This entry records elastic constant C11 and shear modulus of 6 crystals that contain arsenic. The values were calculated with PBEsol+D3(BJ), using GPAW.

| crystal | C11 (GPa) | shear modulus (GPa) |
|---|---|---|
| B2AsP (P-4m2) | 376.45 | 148.07 |
| B2SbAs (P-4m2) | 281.80 | 106.69 |
| Al3AsP2 (P3m1) | 152.92 | 43.35 |
| GaAs (wurtzite) | 138.33 | 41.82 |
| AlAs (wurtzite) | 132.78 | 37.70 |
| CsSnAs (P6_3mc) | 51.77 | 18.16 |

Without exception, the crystals fell in the same order in elastic constant C11 as in shear modulus. In elastic constant C11, the table spanned 51.77 GPa (CsSnAs) to 376.45 GPa (B2AsP).